Comparing films with (110) faces by minimum direct gap, electron affinity and mean nearest-neighbour distance

Using GPAW and PBE, we calculated the minimum direct gap, electron affinity and mean nearest-neighbour distance for 8 films with (110) faces, and the table shows the results.

| crystal | crystal structure | film | minimum direct gap (eV) | electron affinity (eV) | mean nearest-neighbour distance (Å) |
|---|---|---|---|---|---|
| KCl(110) | rock salt | 6.8 Å | 4.1 | 1.57 | 3.1256 |
| NaCl(110) | rock salt | 8.0 Å | 4.3 | 2.04 | 2.7277 |
| InP(110) | zinc blende | 12.6 Å | 1.0 | 4.18 | 2.5545 |
| LiCl(110) | rock salt | 14.6 Å | 5.2 | 1.59 | 2.4614 |
| ZnS(110) | zinc blende | 15.4 Å | 2.2 | 3.85 | 2.3231 |
| CdPdO2(110) | Pmna | 5.3 Å | 0.8 | 4.42 | 2.0345 |
| BiVO4(110) | I4_1/amd | 5.2 Å | 3.2 | 4.55 | 1.8091 |
| SnSiO4(110) | I4_1/amd | 9.3 Å | 1.8 | 6.09 | 1.7417 |

LiCl(110) has the largest minimum direct gap in the table, at 5.2 eV, and CdPdO2(110) the smallest, at 0.8 eV. Crystals with a larger electron affinity tend to have a smaller minimum direct gap, though not in every case. Compare BiVO4(110) with InP(110). BiVO4(110) has a larger electron affinity, 4.55 eV against 4.18 eV, and still its minimum direct gap, at 3.2 eV, is larger than that of InP(110), at 1.0 eV. A further case involves SnSiO4(110) and CdPdO2(110): although SnSiO4(110) has the larger electron affinity, 6.09 eV to the 4.42 eV of CdPdO2(110), the minimum direct gap of SnSiO4(110) is larger, 1.8 eV against 0.8 eV. Averaged over the 3 crystals that contain chlorine, the minimum direct gap is 4.5 eV. Averaged over all the others, it is 1.8 eV.